The following 19 films with (010) faces are shown with work function and density of states near the Fermi level. The calculations used PBE and were run in VASP 6.6.1. The crystal structures used here were relaxed beforehand with PBEsol.

```
crystal          crystal structure    film  work function (eV)  DOS within 0.2 eV of the Fermi level (states/eV per atom)
Ta2W3(010)                    Fmmm   6.8 Å               4.826                                                      0.959
IrWO4(010)                    Cmmm  10.0 Å               4.716                                                      0.411
CoNiSiGe(010)               Pmn2_1  10.5 Å               4.693                                                      0.764
NiPtSi2(010)                Pmc2_1  11.6 Å               4.676                                                      0.490
Ta2AsP(010)                   Imm2  10.2 Å               4.666                                                      0.517
Al4Cu5Ir(010)                 C2/m   8.0 Å               4.663                                                      0.434
CoPtSiGe(010)               Pmc2_1  12.1 Å               4.617                                                      0.355
TaNb(010)                     Cmmm  13.9 Å               4.617                                                      1.350
Ti2NiPtSi2(010)             P2_1/m   7.4 Å               4.540                                                      0.847
TiPdSi2(010)                P2_1/m   7.0 Å               4.471                                                      0.597
Ti2Si3Ge(010)                 P2/c   8.3 Å               4.457                                                      0.565
WMoSi4(010)                   Cmmm   7.8 Å               4.424                                                      0.480
NiPdSi2(010)                Pmc2_1  11.7 Å               4.287                                                      0.457
TiB(010)                      Pnma   9.1 Å               3.854                                                      0.618
TiSi(010)                     Cmmm  16.4 Å               3.581                                                      0.647
HfTi3N2(010)                  Amm2  13.9 Å               3.558                                                      0.694
ZrNi(010)                     Cmcm   9.9 Å               3.553                                                      0.897
ZrSi(010)                     Cmcm   9.9 Å               3.168                                                      0.915
ZrPtSi2(010)                Pmc2_1  20.8 Å               3.007                                                      0.613
```

In this table, the work function does not clearly track the density of states near the Fermi level. Al4Cu5Ir(010) and TaNb(010) nearly match in work function, at 4.663 eV and 4.617 eV. They differ clearly in density of states near the Fermi level, at 0.434 states/eV per atom and 1.350 states/eV per atom.